This table covers density of states near the Fermi level and work function for 11 films with (11-20) faces. The numbers come from calculations. They were run in SIESTA with AM05. The geometries were not relaxed in this step. They had been relaxed with PBE before.

| crystal | crystal structure | film | DOS within 0.2 eV of the Fermi level (states/eV per atom) | work function (eV) |
|---|---|---|---|---|
| Ba2ScAsC(11-20) | P-6m2 | 6.3 Å | 0.7 | 1.844 |
| Zr4CN3(11-20) | R-3m | 8.2 Å | 0.4 | 2.377 |
| LiZr3Hf2(11-20) | – | 10 Å, Li at the surface | 1.1 | 2.593 |
| MgZr3Hf2(11-20) | – | 10 Å, Mg at the surface | 1.1 | 2.696 |
| Zr3Hf2Ga(11-20) | – | 10 Å, Ga at the surface | 1.3 | 3.273 |
| NbVCN(11-20) | P3m1 | 8.7 Å | 0.7 | 3.396 |
| MoN(11-20) | P6_3/mmc | 4.3 Å | 0.5 | 3.816 |
| NbMoN2(11-20) | P-6m2 | 8.9 Å | 0.4 | 3.842 |
| CoRh(11-20) | R-3m | 7.9 Å | 1.6 | 4.045 |
| NbSiC2(11-20) | R3m | 4.8 Å | 0.3 | 4.105 |
| Al4CoAg(11-20) | R-3m | 6.2 Å | 0.6 | 4.218 |

Among these crystals, Al4CoAg(11-20) has the largest work function. Ba2ScAsC(11-20) has the smallest one. The density of states near the Fermi level and the work function show no clear relation in this table. Group the crystals by whether they contain zirconium. The 4 that do average 2.735 eV in work function. The others average 3.609 eV.